# Computed values of mean nearest-neighbour distance and surface energy for films with (010) faces

This table holds calculated mean nearest-neighbour distance and surface energy for 10 films with (010) faces. I ran the calculations in MACE at the MACE-MPA-0 level.

| crystal | crystal structure | film | mean nearest-neighbour distance (Å) | surface energy (J/m²) |
|---|---|---|---|---|
| Ba2Sn(010) | Pnma | 11.4 Å | 3.4844 | 0.39 |
| Ga(010) | Cmce | 11.5 Å | 2.6037 | 0.60 |
| AlGa(010) | Cm | 4.5 Å | 2.8499 | 0.71 |
| CuAuSn2(010) | Imm2 | 16.0 Å | 2.6775 | 0.76 |
| HfTiO4(010) | P2_12_12 | 10.1 Å | 1.9060 | 1.01 |
| PtGe(010) | Pnma | 7.4 Å | 2.4993 | 1.02 |
| PtSi(010) | Pnma | 3.6 Å | 2.4327 | 1.13 |
| HfO2(010) | Pca2_1 | 10.1 Å | 2.0629 | 1.63 |
| FeB4(010) | Pnnm | 13.2 Å | 1.7390 | 3.06 |
| WMoC(010) | Pna2_1 | 9.1 Å | 2.0910 | 3.23 |

The mean nearest-neighbour distance and the surface energy tend to move in opposite directions, with some exceptions. I note PtSi(010) and HfTiO4(010) as one departure from the rule. The mean nearest-neighbour distance of PtSi(010) (2.4327 Å) is larger than that of HfTiO4(010) (1.9060 Å), and still its surface energy, 1.13 J/m², is higher than 1.01 J/m². The surface energy ranges from 0.39 J/m² for Ba2Sn(010) to 3.23 J/m² for WMoC(010).